The table lists the formation energy, shear modulus, mean nearest-neighbour distance and elastic constant C12 of 13 crystals that contain iridium, calculated with PBE in VASP 6.6.1.

```
crystal                    formation energy (eV/atom)  shear modulus (GPa)  mean nearest-neighbour distance (Å)  C12 (GPa)
PdIr (P4/mmm)                                    0.19                  115                               2.7461        155
PtIrMo6 (Pm-3)                                  -0.10                   91                               2.5647        164
GaIr2Sb (P-6m2)                                 -0.23                   60                               2.6333        138
IrMoSi (half-Heusler)                           -0.28                   66                               2.5355        187
TaCo2Ir (P4/mmm)                                -0.39                  151                               2.6427        234
Ta2Ir (I4/mcm)                                  -0.42                   77                               2.6973        210
TiAlIr (P3m1)                                   -0.43                   54                               2.6742         87
Al2CuIr (P4/mmm)                                -0.57                   72                               2.5950        126
Al2CoIr (Heusler)                               -0.78                   92                               2.5520        163
HfIr3 (Cu3Au type)                              -0.80                  157                               2.8028        212
Al3NiRhIr (P4mm)                                -0.89                   79                               2.5606        132
Al4RhIr3 (Im-3m)                                -0.98                  103                               2.6089        170
BaIrO3 (cubic perovskite)                       -1.46                   57                               2.2105        134
```

The table shows a broad positive relation between shear modulus and elastic constant C12: a higher shear modulus usually accompanies a higher elastic constant C12. The trend does not hold for PdIr relative to Ta2Ir: shear modulus 115 GPa against 77 GPa, elastic constant C12 155 GPa against 210 GPa. The crystal with the higher shear modulus thus has the lower elastic constant C12. For the 5 members that contain aluminium, the mean elastic constant C12 is 136 GPa. For all other members it is 179 GPa.